### Crystals that contain tungsten: volume per atom and density

The volume per atom and density tabulated here were calculated for 10 crystals that contain tungsten. The calculations used MACE-MPA-0 and were run in MACE. Of the quantities tabulated, only the mean atomic mass is obtained from the formula rather than calculated.

```
crystal          mean atomic mass (u)  volume per atom (Å³)  density (g/cm³)
NbW3 (P4/mmm)                   161.1                  16.5           16.201
NbW (Cmm2)                      138.4                  17.1           13.465
NbW (P2_1/m)                    138.4                  17.0           13.488
HfFe2W (P4/mmm)                 118.5                  14.3           13.720
In2W2BC (Amm2)                  103.4                  15.2           11.325
FeW2B2 (Immm)                    89.0                  10.5           14.141
TaNb2W3C5 (Cm)                   88.9                  11.8           12.466
RuWCN (P6_3mc)                   77.7                  10.1           12.724
ZrWC2 (R-3m)                     74.8                  11.5           10.794
W3MoSi8 (P2/m)                   72.7                  13.5            8.925
```

The volume per atom and the mean atomic mass broadly rise together: entries whose volume per atom is larger mostly have a mean atomic mass that is higher too. An exception is W3MoSi8 compared with FeW2B2: although the volume per atom of W3MoSi8 is larger (13.5 Å³ against 10.5 Å³), its mean atomic mass is lower (72.7 u against 89.0 u).